For 12 crystals that contain iron, the density and mean nearest-neighbour distance were calculated with SevenNet-0 using SevenNet, and the results are given in the table. Unlike the other quantities, the mean atomic mass was not calculated but derived from the formula.

```
crystal,structure,mean atomic mass (u),density (g/cm³),mean nearest-neighbour distance (Å)
Al3FeCo4,P4/mmm,46.57,6.589,2.476
Fe2Co3Ni3,R-3m,58.07,8.866,2.411
Fe3Co,Cmmm,56.62,8.373,2.436
FeI3O9,P6_3,44.66,4.721,1.851
LiTiFeO4,Imm2,24.95,3.967,1.993
FeNi3Si2,P-3m1,48.02,7.351,2.341
Sr2TaFeO6,P4/mmm,50.80,6.449,2.128
FeSb3,Im-3,105.28,7.330,2.539
Fe3O4,Fd-3m,33.08,4.901,1.976
FeNiAuPt,Pmmm,126.65,14.858,2.658
MnFe2Co,P3m1,56.39,8.724,2.420
Fe2Ni2AuPt3,Pmm2,126.41,15.243,2.590
```

Crystals with a larger mean nearest-neighbour distance tend to have a higher mean atomic mass as well. The tendency does not hold for Al3FeCo4 and Fe2Co3Ni3. With a mean nearest-neighbour distance of 2.476 Å, Al3FeCo4 exceeds Fe2Co3Ni3 (2.411 Å), but its mean atomic mass, 46.57 u, is lower than that of Fe2Co3Ni3, 58.07 u. The largest mean nearest-neighbour distance in the table is found for FeNiAuPt (2.658 Å), and the smallest mean nearest-neighbour distance for FeI3O9 (1.851 Å).

The synthesizability of these crystals is not addressed by calculations of this kind, and some are known only on paper.